## Worked example on crystals that contain nitrogen: product of resistivity and mean free path, density, volume per atom and c-axis Drude plasma energy

For this exercise, the product of resistivity and mean free path, density, volume per atom and c-axis Drude plasma energy of 9 crystals that contain nitrogen were calculated with PBEsol, using the unnamed plane-wave code, and collected in the table below.

```
crystal  structure  resistivity × mean free path (×10⁻¹⁶ Ω m²)  density (g/cm³)  volume per atom (Å³)  c-axis Drude plasma energy (eV)
Hf3CN2       P-3m1                                        8.46             13.6                11.707                            7.564
Sc2HfN3      P-3m1                                       14.55              7.7                11.210                            4.586
Zr3CN2       P-3m1                                        8.65              7.2                12.125                            7.207
TiVN        P4/nmm                                       11.11              5.8                10.774                            3.741
TiN            R3m                                       37.29              5.5                 9.405                            1.674
Ti3CN2       P-3m1                                        7.71              5.4                 9.490                            6.685
TiN      NiAs type                                       10.27              5.3                 9.626                            5.726
Ti2N        rutile                                       12.43              5.0                12.031                            5.065
TiN       P6_3/mmc                                        8.49              4.7                10.927                            6.338
```

The table showed a tendency for the product of resistivity and mean free path to be smaller in crystals whose c-axis Drude plasma energy was higher. This did not hold for Hf3CN2 and Ti3CN2. Although the c-axis Drude plasma energy was higher for Hf3CN2 (7.564 eV) than for Ti3CN2 (6.685 eV), the product of resistivity and mean free path of Hf3CN2 (8.46 ×10⁻¹⁶ Ω m²) was larger than that of Ti3CN2 (7.71 ×10⁻¹⁶ Ω m²).